Calculated lattice parameter c and effective electron mass of crystals of space group I-4 that contain selenium

The table collects PBE results from the unnamed code for the lattice parameter c and effective electron mass of 7 crystals of space group I-4 that contain selenium.

| crystal | c (Å) | electron mass (mₑ) |
|---|---|---|
| K2ZnSiSe4 | 8.712 | 0.29 |
| GaInCdSe4 | 11.572 | 0.12 |
| ZnAlGaSe4 | 11.063 | 0.16 |
| Al2CuAgSe4 | 11.202 | 0.12 |
| K2HgSiSe4 | 8.618 | 0.31 |
| AlGaAg2Se4 | 11.188 | 0.09 |
| ZnHgSiSe4 | 10.466 | 0.15 |

The lattice parameter c mostly decreases as the effective electron mass increases: a larger effective electron mass usually comes with a smaller lattice parameter c. Compared with AlGaAg2Se4, GaInCdSe4 has a larger effective electron mass (0.12 mₑ against 0.09 mₑ) but a larger lattice parameter c (11.572 Å against 11.188 Å), contrary to the trend.

Separating the 3 crystals that contain silicon from the rest gives mean values of lattice parameter c of 9.265 Å and 11.256 Å, respectively. With 11.572 Å, GaInCdSe4 tops the table in lattice parameter c, and K2HgSiSe4 comes last with 8.618 Å.